## Crystals of space group P4/mmm that contain fluorine: electronic permittivity, density, minimum direct gap and volume per atom

In the following table, 10 crystals of space group P4/mmm that contain fluorine are compared by their electronic permittivity, density, minimum direct gap and volume per atom. These values come from calculations with PBEsol in Quantum ESPRESSO.

<table>
<tr><th>crystal</th><th>electronic relative permittivity</th><th>density (g/cm³)</th><th>minimum direct gap (eV)</th><th>volume per atom (Å³)</th></tr>
<tr><td>BaYSe2F</td><td>5.856</td><td>5.07</td><td>1.69</td><td>26.393</td></tr>
<tr><td>NaAgF2</td><td>3.275</td><td>5.01</td><td>1.93</td><td>13.994</td></tr>
<tr><td>SrPbF4</td><td>2.827</td><td>6.23</td><td>4.84</td><td>16.470</td></tr>
<tr><td>AlTlF4</td><td>2.812</td><td>6.09</td><td>4.28</td><td>13.963</td></tr>
<tr><td>ScTlF4</td><td>2.779</td><td>5.12</td><td>4.43</td><td>17.602</td></tr>
<tr><td>YHF2</td><td>2.377</td><td>2.68</td><td>4.02</td><td>19.794</td></tr>
<tr><td>BaSrF4</td><td>2.353</td><td>4.71</td><td>6.69</td><td>17.685</td></tr>
<tr><td>K2PdF4</td><td>2.332</td><td>3.44</td><td>1.40</td><td>17.991</td></tr>
<tr><td>Rb2ClF</td><td>2.238</td><td>3.14</td><td>4.78</td><td>29.787</td></tr>
<tr><td>CsKF2</td><td>2.236</td><td>3.78</td><td>5.19</td><td>23.053</td></tr>
</table>

Looking at the electronic permittivity, the two ends of the range are BaYSe2F with 5.856 and CsKF2 with 2.236. As a rough trend, the density is higher for crystals whose electronic permittivity is higher. An exception is YHF2: its electronic permittivity is higher than that of CsKF2 (2.377 against 2.236), yet its density is lower (2.68 g/cm³ against 3.78 g/cm³). YHF2 and BaSrF4 have nearly the same electronic permittivity (2.377 and 2.353), but their density is clearly different, 2.68 g/cm³ for YHF2 and 4.71 g/cm³ for BaSrF4.